# Distance to the site's neighbours, substitution energy and change in volume per atom of point defects in crystals that contain tellurium

The following table reports the distance to the site's neighbours, substitution energy and change in volume per atom of 7 point defects in crystals that contain tellurium. All values were computed at the PET-OMat-S+D3(BJ) level with UPET 0.3.1.

<table>
<tr><th>crystal</th><th>crystal structure</th><th>defect</th><th>mean distance to neighbours (Å)</th><th>substitution energy (eV)</th><th>change in volume (%)</th></tr>
<tr><td>MgZn5Te3S3</td><td>Pm</td><td>Li-doped, cell of 24 atoms</td><td>2.5109</td><td>-0.4</td><td>-0.97</td></tr>
<tr><td>WMoTe2S2</td><td>Cm</td><td>Al-doped, cell of 36 atoms</td><td>2.6353</td><td>1.9</td><td>0.38</td></tr>
<tr><td>In3AgP2Te2</td><td>P-4m2</td><td>Sb-doped, cell of 32 atoms</td><td>2.8136</td><td>1.6</td><td>1.17</td></tr>
<tr><td>WTeS</td><td>P-3m1</td><td>I-doped, −2.25% biaxial strain in the (0001) plane, cell of 24 atoms</td><td>2.7410</td><td>0.7</td><td>-0.02</td></tr>
<tr><td>InSbTe2Se</td><td>R3m</td><td>As-doped, cell of 35 atoms</td><td>2.9248</td><td>0.8</td><td>-1.60</td></tr>
<tr><td>Ga2In2TeSe3</td><td>P3m1</td><td>Sb-doped, cell of 32 atoms</td><td>2.8264</td><td>1.1</td><td>-0.87</td></tr>
<tr><td>CdHg4Te5</td><td>I-4m2</td><td>Cu-doped, cell of 30 atoms</td><td>2.5640</td><td>0.4</td><td>-2.55</td></tr>
</table>

There is a tendency for the substitution energy to increase along with the change in volume per atom: crystals with a larger change in volume per atom mostly have a higher substitution energy. An exception is Li-doped MgZn5Te3S3: its change in volume per atom (-0.97 %) is larger than that of As-doped InSbTe2Se (-1.60 %), yet its substitution energy (-0.4 eV) is lower than that of As-doped InSbTe2Se (0.8 eV). The substitution energy ranges from -0.4 eV for Li-doped MgZn5Te3S3 to 1.9 eV for Al-doped WMoTe2S2. All defects are neutral, and their energies refer to the exchange of atoms with the pure elements.